**Crystals that contain rubidium: Young's modulus, bulk modulus, mean nearest-neighbour distance and transverse speed of sound**

Listed below are 11 crystals that contain rubidium, each with its Young's modulus, bulk modulus, mean nearest-neighbour distance and transverse speed of sound, all calculated with PBE as implemented in the unnamed plane-wave code.

```
crystal       structure  Young's modulus (GPa)  bulk modulus (GPa)  mean nearest-neighbour distance (Å)  transverse speed of sound (km/s)
CsRbBr2          P4/mmm                  16.64                  13                                3.697                             1.277
CsRb3K2Br6         Cmmm                  16.00                  14                                3.552                             1.309
Cs4RbCa2As3      I4/mmm                  25.18                  17                                3.495                             1.616
Cs3Rb2Ca2As3       Imm2                  25.20                  17                                3.467                             1.647
Rb2LiAu3          P-3m1                  20.61                  16                                3.123                             1.126
RbLi2Au3          P-3m1                  31.24                  27                                2.801                             1.221
Rb2P3              Fmmm                  20.68                  15                                2.722                             1.757
Rb2TaCl6          Fm-3m                  13.02                  10                                2.694                             1.218
Rb2WCl6           Fm-3m                  13.19                  10                                2.660                             1.204
RbKSn2O3           R-3m                  44.99                  24                                2.361                             2.155
RbGaF4            I-4m2                  16.52                  15                                1.997                             1.372
```

The table shows a broad tendency for the bulk modulus to follow the Young's modulus: where the Young's modulus is higher, the bulk modulus is usually higher too. CsRbBr2 departs from this trend. Its Young's modulus is higher than that of CsRb3K2Br6 (16.64 GPa against 16.00 GPa), yet its bulk modulus is lower (13 GPa against 14 GPa).